# Lattice parameter c and elastic constant C12 of crystals with the hcp structure

Calculations with PET-OMat-S, run in UPET, provide the lattice parameter c and elastic constant C12 of the 7 crystals with the hcp structure in the table below.

| crystal | c (Å) | C12 (GPa) |
|---|---|---|
| Co | 4.0110 | 101 |
| Tl | 5.5814 | 26 |
| Ti | 4.6572 | 46 |
| Re | 4.4752 | 254 |
| Zr | 5.1488 | 76 |
| Fe | 3.8832 | 116 |
| Mg | 5.1629 | 19 |

When we move to crystals whose lattice parameter c is larger, the elastic constant C12 mostly becomes lower. Compare Tl with Mg: the lattice parameter c is 5.5814 Å for Tl and 5.1629 Å for Mg, while the elastic constant C12 is 26 GPa and 19 GPa. So the crystal with the larger lattice parameter c here has the higher elastic constant C12.